Density, mean nearest-neighbour distance and formation energy computed for crystals of space group P6/mmm

Using VASP at the r2SCAN level, we obtain the density, mean nearest-neighbour distance and formation energy for 16 crystals of space group P6/mmm. The table below summarizes them. Unlike the other columns, the mean atomic mass requires no calculation, since the formula determines it.

| crystal | density (g/cm³) | mean atomic mass (u) | mean nearest-neighbour distance (Å) | formation energy (eV/atom) |
|---|---|---|---|---|
| Ag2Bi | 10.56 | 141.6 | 2.9568 | 0.20 |
| MgCo6Sn6 | 8.81 | 83.9 | 2.6229 | 0.09 |
| BaPd5 | 9.56 | 111.6 | 2.7895 | −0.37 |
| ZrCo6Si6 | 6.65 | 47.2 | 2.3496 | −0.48 |
| ScPt5 | 16.08 | 170.1 | 2.7052 | −0.54 |
| MgCo6Ge6 | 8.13 | 62.6 | 2.4179 | −0.12 |
| HfGa2 | 10.27 | 106.0 | 2.5517 | −0.38 |
| LiCu5 | 6.66 | 54.1 | 2.4843 | 0.04 |
| MgCo6Si6 | 6.01 | 42.0 | 2.3365 | −0.36 |
| RhPb | 12.24 | 155.1 | 2.7899 | −0.14 |
| Na2Tl | 5.13 | 83.5 | 3.1380 | −0.10 |
| WSi2 | 9.69 | 80.0 | 2.5110 | 0.44 |
| In2Ni3Au | 10.02 | 100.4 | 2.5934 | −0.05 |
| LiC6 | 2.23 | 11.3 | 1.5617 | −0.13 |
| ZrAl2 | 4.48 | 48.4 | 2.6959 | −0.49 |
| CaGa2 | 4.35 | 59.8 | 2.7301 | −0.58 |

For the mean nearest-neighbour distance, Na2Tl marks the upper end of the table at 3.1380 Å, and LiC6 marks the lower end at 1.5617 Å. Crystals with a larger mean nearest-neighbour distance mostly have a higher mean atomic mass as well. Na2Tl and ScPt5 depart from the trend. With a mean nearest-neighbour distance of 3.1380 Å, Na2Tl exceeds ScPt5 (2.7052 Å), yet the mean atomic mass of Na2Tl, 83.5 u, is lower than that of ScPt5, 170.1 u. Another exception involves CaGa2 and HfGa2. Although CaGa2 has the larger mean nearest-neighbour distance of the two, 2.7301 Å compared with 2.5517 Å, its mean atomic mass (59.8 u) is lower than that of HfGa2 (106.0 u). We see a steady rise in the mean nearest-neighbour distance when a single element moves down its group: MgCo6Si6 2.3365 Å, MgCo6Ge6 2.4179 Å, MgCo6Sn6 2.6229 Å.